Titanium vacancies in crystals that contain oxygen: defect formation energy and outward shift of the neighbours from calculations

Let's start with the table. It holds the defect formation energy and outward shift of the neighbours of 9 titanium vacancies in crystals that contain oxygen, all computed with PBE in the unnamed plane-wave code.

```
crystal	crystal structure	defect	defect formation energy (eV)	mean outward shift of neighbours (Å)
Ti3GeO8	P2/m	Ti vacancy (site 1 of 2), cell of 47 atoms	14.20	0.148
Ba2SrTi3O9	P4mm	Ti vacancy (site 1 of 3), cell of 29 atoms	14.32	0.116
NaSr2LaTi4O12	P-42m	Ti vacancy, cell of 39 atoms	14.50	0.099
ZrHfTi2O8	I-4	Ti vacancy (site 2 of 2), cell of 23 atoms	14.72	0.184
BaTiO3	Cmm2	Ti vacancy, +2.4% biaxial strain in the (110) plane, cell of 29 atoms	13.44	0.316
KLaTi2O6	P4/mmm	Ti vacancy, cell of 39 atoms	14.41	0.130
Ba2ZrTiO6	Fm-3m	Ti vacancy, cell of 39 atoms	14.94	0.129
Ba3Ti2TaO9	P4/mmm	Ti vacancy, cell of 29 atoms	9.14	0.154
TiO2	C222_1	Ti vacancy, cell of 35 atoms	5.64	-0.154
```

If you look for a relation between the outward shift of the neighbours and the defect formation energy here, you won't find a clear one. If you scan the outward shift of the neighbours column, the top value belongs to the Ti vacancy in BaTiO3 with 0.316 Å and the bottom value to the Ti vacancy in TiO2 with -0.154 Å.

All defects here are neutral. Their energies assume that atoms are exchanged with the pure elements.